Change in volume per atom and distance to the site's neighbours for a set of cobalt-doped crystals that contain iron

Below are 14 cobalt-doped crystals that contain iron with their change in volume per atom and distance to the site's neighbours, all calculated with PET-OMat-S using UPET.

```
crystal    crystal structure                      defect  change in volume (%)  mean distance to neighbours (Å)
Fe                       bcc  Co-doped, cell of 32 atoms                  0.30                             2.45
Fe6Si                   R-3m  Co-doped, cell of 28 atoms                  0.13                             2.44
Fe3Ge                  Fm-3m  Co-doped, cell of 32 atoms                  0.11                             2.47
AlFe3                  Fm-3m  Co-doped, cell of 32 atoms                  0.11                             2.47
KFe2As2               I4/mmm  Co-doped, cell of 25 atoms                  0.03                             2.33
Al5FeCu4              P4/mmm  Co-doped, cell of 40 atoms                  0.03                             2.47
GaFe3             Cu3Au type  Co-doped, cell of 32 atoms                 -0.12                             2.58
Zr2Fe                 I4/mcm  Co-doped, cell of 24 atoms                 -0.14                             2.75
FeNiSi4                 R-3m  Co-doped, cell of 24 atoms                 -0.28                             2.32
BaHfFe2O6                 R3  Co-doped, cell of 30 atoms                 -0.29                             2.15
ZrFe2            cubic Laves  Co-doped, cell of 24 atoms                 -0.34                             2.49
Li2InFeO4              I-4m2  Co-doped, cell of 32 atoms                 -0.43                             2.08
BaAl9Fe2              P6/mmm  Co-doped, cell of 24 atoms                 -0.49                             2.48
FePt3                 P4/mmm  Co-doped, cell of 32 atoms                 -0.96                             2.71
```

No clear link between change in volume per atom and distance to the site's neighbours appears in these data. Co-doped Zr2Fe has the largest distance to the site's neighbours in the table, 2.75 Å. Co-doped Li2InFeO4 has the smallest distance to the site's neighbours, 2.08 Å.